# Crystals that contain hafnium and their elastic constant C33 and Young's modulus

The table below covers 15 crystals that contain hafnium. The elastic constant C33 and Young's modulus in it were calculated with GFN1-xTB, using tblite.

```
crystal,C33 (GPa),Young's modulus (GPa)
HfTiV2C2N2 (P4/mmm),542.35,300.8
HfSi5N8 (R-3m),429.99,374.6
HfTi6C7 (R-3m),423.92,350.5
HfTi3C3N (R3m),396.04,320.7
HfTi5CN5 (P3m1),371.51,288.4
HfTi4N5 (R-3m),362.48,281.5
HfTi3CN3 (R3m),360.01,282.7
HfSi4C5 (R3m),344.21,122.3
HfSi4C5 (P3m1),343.40,124.2
HfSi3C4 (P3m1),323.25,107.0
HfV5CN5 (P3m1),278.21,199.2
HfSi4PbN8 (R3m),275.49,228.4
HfTi3S8 (P-4m2),151.05,77.2
HfW3Se4S4 (P-6m2),79.44,74.0
HfW3S8 (P-6m2),76.87,73.1
```

If you sort by elastic constant C33, you'll see that the Young's modulus mostly goes up along with it, so a higher elastic constant C33 tends to come with a higher Young's modulus. Against the trend, HfSi4C5 (R3m) has a higher elastic constant C33 than HfSi4PbN8, 344.21 GPa against 275.49 GPa, and a Young's modulus that is lower, 122.3 GPa against 228.4 GPa. The 3 crystals that contain sulfur have a mean Young's modulus of 74.8 GPa, and the rest have one of 248.4 GPa. For Young's modulus, the two ends are HfSi5N8 at 374.6 GPa and HfW3S8 at 73.1 GPa. So a word of caution: whether every crystal here can be made is not something these calculations show, and a few are known only on paper.